## The formation energy, mean nearest-neighbour distance and density of crystals of space group Cm that contain arsenic from calculation

The table lists the formation energy, mean nearest-neighbour distance and density of 11 crystals of space group Cm that contain arsenic, calculated with PBEsol in VASP 6.6.1. The calculations leave open whether each of these crystals can be made, and several exist only as theoretical structures.

```
crystal        formation energy (eV/atom)  mean nearest-neighbour distance (Å)  density (g/cm³)
Al3B2SbAs4                           0.07                               2.2729            4.306
AlB2SbAsP                            0.08                               2.1410            4.401
Al2GaSb2As5                         −0.06                               2.5083            4.952
AlGaIn2As4                          −0.27                               2.4988            5.107
Ga3InAs4                            −0.26                               2.4726            5.387
GaInSbAs                            −0.13                               2.5783            5.560
Ga3In2Sb4As                         −0.12                               2.6095            5.614
Ta2Nb2Sb3As4P                       −0.42                               2.6366            9.035
TaNbWMoAs8                          −0.38                               2.5687            9.287
TaNbW2As8                           −0.34                               2.5698            9.980
Ta5SbAs3                            −0.47                               2.6577           12.432
```

The formation energy ranges from −0.47 eV/atom for Ta5SbAs3 to 0.08 eV/atom for AlB2SbAsP. Ordered by formation energy, the crystals fall roughly into the reverse order of density. One departure from this trend concerns Ga3In2Sb4As and AlGaIn2As4. Although the formation energy of Ga3In2Sb4As is higher (−0.12 eV/atom versus −0.27 eV/atom), its density is higher (5.614 g/cm³ versus 5.107 g/cm³). A further exception is TaNbW2As8, which has a higher formation energy than Ta2Nb2Sb3As4P (−0.34 eV/atom against −0.42 eV/atom) but a higher density (9.980 g/cm³ against 9.035 g/cm³). Crystals that contain tantalum, 4 in number, average −0.40 eV/atom in formation energy, while the remainder average −0.10 eV/atom.